Effective hole mass, band gap and effective electron mass of crystals of four elements from calculation

For 8 crystals of four elements, the effective hole mass, band gap and effective electron mass listed here were calculated with PW91, using VASP 6.6.1. Before these calculations, the structures were relaxed with another method, PBE. Mean atomic masses are taken from the formula rather than from the calculations. With PW91, calculated band gaps usually fall below the measured values.

```
crystal,structure,hole mass (mₑ),band gap (eV),mean atomic mass (u),electron mass (mₑ)
Li2TaAsO6,R3,2.30,2.696,36.6,0.7
Li2NbBiO6,R-3,2.30,1.267,41.2,0.7
LaY2ScO6,R3,2.01,4.310,45.8,1.0
Ba2ZrTiO6,P4/mmm,1.27,2.159,51.0,0.6
Hf2SiSnO8,P-1,2.10,2.807,52.6,0.5
Hf2SiSnO8,Pc,2.08,2.822,52.6,0.5
CsYSO,Pmm2,0.93,1.503,67.5,0.4
CsInSO,Pmm2,1.21,0.303,73.9,0.3
```

Across the table, the effective electron mass is largest for LaY2ScO6 (1.0 mₑ) and smallest for CsInSO (0.3 mₑ). Crystals with a higher mean atomic mass mostly have a smaller effective electron mass. Against this tendency, LaY2ScO6 has a higher mean atomic mass than Li2TaAsO6 (45.8 u against 36.6 u) but a larger effective electron mass (1.0 mₑ against 0.7 mₑ).